## Crystals of space group Cm that contain phosphorus and their computed formation energy and mean nearest-neighbour distance

We calculated formation energy and mean nearest-neighbour distance for 13 crystals of space group Cm that contain phosphorus. The method was MACE-MPA-0, and the program was MACE.

| crystal | formation energy (eV/atom) | mean nearest-neighbour distance (Å) |
|---|---|---|
| TaNb3As2P2 | -0.778 | 2.547 |
| AlIn4As2P3 | -0.300 | 2.523 |
| Ga2In6SbAsP6 | -0.238 | 2.521 |
| Ga3InSb2AsP | -0.216 | 2.512 |
| TaNb3P4 | -0.950 | 2.512 |
| Ga3Sb3As4P2 | -0.073 | 2.510 |
| Ga7SbAs7P | -0.258 | 2.475 |
| Ga7InAs7P | -0.333 | 2.471 |
| AlGaIn2P4 | -0.351 | 2.433 |
| Ga3InP4 | -0.353 | 2.409 |
| Al2AsP | -0.558 | 2.399 |
| AlGa2BP4 | -0.294 | 2.201 |
| Ga3SbPN | -0.151 | 2.173 |

Knowing the formation energy of a crystal here says little about its mean nearest-neighbour distance.

Whether all of these crystals can be made is not shown by the calculations. Some exist only on paper.